Maximum atomic spin moments for a set of crystals that contain aluminium

Here we give the maximum atomic spin moments of 8 crystals that contain aluminium. The values come from HISS calculations in the unnamed plane-wave code. We did not relax the structures again. They had been relaxed with PBEsol before. The mean atomic mass needs no calculation. The formula fixes it.

```
crystal	structure	max. spin moment of an atom (μB)	mean atomic mass (u)
Al3FeNi4	Cmmm	3.375	46
MnAl	P4/mmm	3.681	41
Sc2AlCo	P4/mmm	1.723	44
Al3Fe2Ni3	Amm2	3.376	46
GdY3Al4O12	Pm	6.927	36
MnAlGe	P4/nmm	3.559	52
Al3Fe4Ni	Cmmm	2.821	45
Al3Fe5	Cmmm	3.039	45
```

For these crystals, the maximum atomic spin moment and the mean atomic mass do not seem to be related. Of all crystals here, GdY3Al4O12 has the largest maximum atomic spin moment. Its value is 6.927 μB. The smallest maximum atomic spin moment belongs to Sc2AlCo, with 1.723 μB.